### Formation energy, minimum direct gap and lattice parameter a of crystals of space group P3m1, computed values

Listed here are 13 crystals of space group P3m1 together with their formation energy, minimum direct gap and lattice parameter a, which were computed with vdW-DF3-opt1 using Quantum ESPRESSO.

| crystal | formation energy (eV/atom) | minimum direct gap (eV) | a (Å) |
|---|---|---|---|
| MgZrN2 | -1.533 | 2.929 | 3.273 |
| ZrZnN2 | -1.122 | 2.643 | 3.271 |
| CaMg2AsP | -1.019 | 2.018 | 4.274 |
| SrMg2AsP | -1.032 | 1.893 | 4.338 |
| BaMg2AsP | -1.008 | 1.688 | 4.407 |
| ZrCdN2 | -0.919 | 1.258 | 3.339 |
| BiTeI | -0.512 | 1.129 | 4.347 |
| AsTeI | -0.291 | 1.046 | 4.048 |
| AgGaS2 | -0.478 | 1.007 | 3.557 |
| PTeI | -0.135 | 0.845 | 3.933 |
| SbTeI | -0.400 | 0.766 | 4.255 |
| AlB2SbP2 | -0.021 | 0.555 | 3.603 |
| GaB2SbP2 | 0.031 | 0.446 | 3.596 |

- At one end of the range stands MgZrN2, whose minimum direct gap of 2.929 eV is the largest in the table, and at the other end GaB2SbP2, with 0.446 eV.
- In general, a higher formation energy goes along with a smaller minimum direct gap in this set.
- CaMg2AsP and SrMg2AsP go against this: CaMg2AsP has the higher formation energy of the two (-1.019 eV/atom against -1.032 eV/atom), yet its minimum direct gap is larger (2.018 eV against 1.893 eV).
- For the 3 crystals that contain zirconium, the mean minimum direct gap comes to 2.277 eV, and for the others to 1.139 eV.